### Table of maximum shift of a host atom, gap between filled and empty levels and outward shift of the neighbours for point defects in crystals that contain hydrogen

We ran r2SCAN calculations in VASP for 8 point defects in crystals that contain hydrogen, and the table gives their maximum shift of a host atom, gap between filled and empty levels and outward shift of the neighbours.

| crystal | crystal structure | defect | max. shift of a host atom (Å) | gap between filled and empty levels (eV) | mean outward shift of neighbours (Å) |
|---|---|---|---|---|---|
| LiH2N | I-4 | H vacancy (site 2 of 2), cell of 31 atoms | 1.1 | 1.63 | 0.037 |
| NaH2N | Fddd | H vacancy, cell of 31 atoms | 0.8 | 1.49 | 0.035 |
| NaHO | P2_1/m | O vacancy, cell of 23 atoms | 0.8 | 4.05 | -0.825 |
| H4NF | P6_3mc | H vacancy (site 2 of 2), cell of 35 atoms | 0.6 | 2.65 | 0.610 |
| CaMg3H8 | Immm | H vacancy (next to 1 Ca, 1 H and 2 Mg), cell of 23 atoms | 0.2 | 0.45 | 0.024 |
| NaH | rock salt | Na vacancy, cell of 53 atoms | 0.2 | 0.00 | 0.172 |
| KH | rock salt | H vacancy, cell of 31 atoms | 0.1 | 0.93 | 0.090 |
| Mg2FeH6 | Fm-3m | Mg vacancy, cell of 35 atoms | 0.1 | 0.00 | 0.073 |

There is a tendency for the gap between filled and empty levels to be larger in crystals whose maximum shift of a host atom is larger. The Na vacancy in NaH and the H vacancy in KH go against this. The maximum shift of a host atom is 0.2 Å for the Na vacancy in NaH and 0.1 Å for the H vacancy in KH, while the gap between filled and empty levels is 0.00 eV for the Na vacancy in NaH and 0.93 eV for the H vacancy in KH, so the Na vacancy in NaH has the smaller gap between filled and empty levels despite its larger maximum shift of a host atom.